The table below lists the minimum direct gap and ionisation energy of 15 films with (11-20) faces. All values were calculated with PBE+D3(BJ) in CP2K. All calculations used structures that had been relaxed beforehand with PBE.

```
crystal,crystal structure,film,minimum direct gap (eV),ionisation energy (eV)
AuSbTe2(11-20),R3m,4.1 Å,0.156,4.01
GaIn4Sb5(11-20),R3m,7.0 Å,0.620,4.60
Al2Ga2C3(11-20),R-3m,5.0 Å,0.506,4.72
Si3C(11-20),P3m1,3.4 Å,0.164,4.74
Al3Ga2SbAs4(11-20),R3m,8.3 Å,1.382,4.96
Al3B3AsN5(11-20),–,"9 Å, As at the surface",1.682,5.01
AlSb(11-20),wurtzite,8.8 Å,1.363,5.03
CuInS2(11-20),P3m1,3.9 Å,1.078,5.18
Al2Ga3As3P2(11-20),R3m,8.0 Å,1.545,5.24
AlInAsP(11-20),R3m,6.2 Å,0.531,5.27
Al3B3PN5(11-20),–,"9 Å, P at the surface",1.903,5.30
Al3In2As3P2(11-20),R3m,8.2 Å,1.515,5.38
ZnHgSe2(11-20),P3m1,6.3 Å,1.464,5.74
ZnCdSe2(11-20),P3m1,4.2 Å,2.421,6.05
KSbO3(11-20),R-3,11.0 Å,2.204,6.12
```

The ionisation energy and the minimum direct gap mostly move in the same direction. A crystal with a higher ionisation energy usually also has a larger minimum direct gap. Comparing AlInAsP(11-20) with Al3Ga2SbAs4(11-20) shows an exception. The ionisation energy of AlInAsP(11-20) is higher (5.27 eV against 4.96 eV), while its minimum direct gap is smaller (0.531 eV against 1.382 eV). ZnHgSe2(11-20) and Al3B3AsN5(11-20) likewise go against the tendency. With an ionisation energy of 5.74 eV, ZnHgSe2(11-20) is above Al3B3AsN5(11-20) at 5.01 eV. Even so, the minimum direct gap of ZnHgSe2(11-20) is smaller: 1.464 eV against 1.682 eV. Although Al2Ga3As3P2(11-20) and AlInAsP(11-20) share almost the same ionisation energy (5.24 eV against 5.27 eV), the minimum direct gap of Al2Ga3As3P2(11-20) is 1.545 eV and that of AlInAsP(11-20) is 0.531 eV. The minimum direct gap ranges from 0.156 eV for AuSbTe2(11-20) to 2.421 eV for ZnCdSe2(11-20).